### Calculated volume per atom, density and formation energy for crystals of space group C222 that contain silicon

GPAW was used with PBEsol to calculate volume per atom, density and formation energy. The calculations cover 8 crystals of space group C222 that contain silicon. The table below gives the results. The mean atomic mass is not a calculated result. It follows directly from the chemical formula.

```
crystal,volume per atom (Å³),density (g/cm³),mean atomic mass (u),formation energy (eV/atom)
Hf3Si2Ge4,16.82,9.7,98.0,-0.547
Si4Ge6SnPb,23.92,5.1,72.8,0.114
Ta2NbSi6,14.37,8.0,69.3,-0.607
Ti3TaSi8,13.96,5.4,45.8,-0.648
Ti2VMoSi8,13.35,4.8,38.9,-0.607
Ti3MoSi8,13.66,4.7,38.7,-0.640
Ti3NbSi8,13.98,4.6,38.4,-0.667
Ti3VSi8,13.50,4.3,34.9,-0.639
```

For Si4Ge6SnPb, the volume per atom is 23.92 Å³. No other crystal in the table reaches this value. At the other end, Ti2VMoSi8 has the smallest volume per atom, 13.35 Å³. In this table, a higher mean atomic mass tends to go with a larger volume per atom. The tendency has exceptions. Compare Ti2VMoSi8 with Ti3NbSi8. The mean atomic mass is 38.9 u for Ti2VMoSi8 and 38.4 u for Ti3NbSi8, so it is higher for Ti2VMoSi8. The volume per atom is 13.35 Å³ for Ti2VMoSi8 and 13.98 Å³ for Ti3NbSi8, which is smaller for Ti2VMoSi8. Along the series Ti3VSi8 13.50 Å³, Ti3NbSi8 13.98 Å³, Ti3TaSi8 13.96 Å³, one element is replaced by a heavier member of its group. The volume per atom changes direction within the series. Averaged over the 5 crystals that contain titanium, the volume per atom is 13.69 Å³. Averaged over the others, it is 18.37 Å³.